## Calculated minimum optical phonon frequency, Young's modulus and mean nearest-neighbour distance for crystals that contain boron

I ran PET-OMat-S calculations in UPET for 11 crystals that contain boron, and the table gives their minimum optical phonon frequency, Young's modulus and mean nearest-neighbour distance. I did not calculate the mean atomic mass. It comes directly from the chemical formula.

```
crystal    structure  mean atomic mass (u)  min. optical phonon at Γ (cm⁻¹)  Young's modulus (GPa)  mean nearest-neighbour distance (Å)
AlB4PN4          R3m                 15.72                              153                  405.6                                 1.63
MnFe3B4           Pm                 33.21                              207                  369.5                                 1.97
In4BSb5           Cm                107.89                               33                   57.0                                 2.65
Hf4BS2N        P-3m1                100.36                               70                  257.7                                 2.40
FeCo3B2         Fmm2                 42.38                              151                  307.9                                 2.12
BPC2          P222_1                 16.45                              381                  554.4                                 1.71
CoNiB2        Pmc2_1                 34.81                              187                  313.1                                 1.96
Fe2CoPtB4         Pm                 51.12                              126                  281.4                                 1.98
Ga2BSbAs2         Cm                 70.31                               63                  101.7                                 2.28
CoPdB2        Pmn2_1                 46.74                              132                  220.1                                 1.99
Pt4B3           C2/c                116.11                               40                  161.8                                 2.11
```

Where the Young's modulus is higher, the minimum optical phonon frequency is mostly higher too. AlB4PN4 does not follow this: its Young's modulus is higher than that of MnFe3B4 (405.6 GPa against 369.5 GPa), yet its minimum optical phonon frequency is lower (153 cm⁻¹ against 207 cm⁻¹). In this set, BPC2 has the highest Young's modulus and In4BSb5 the lowest Young's modulus, with values of 554.4 GPa and 57.0 GPa.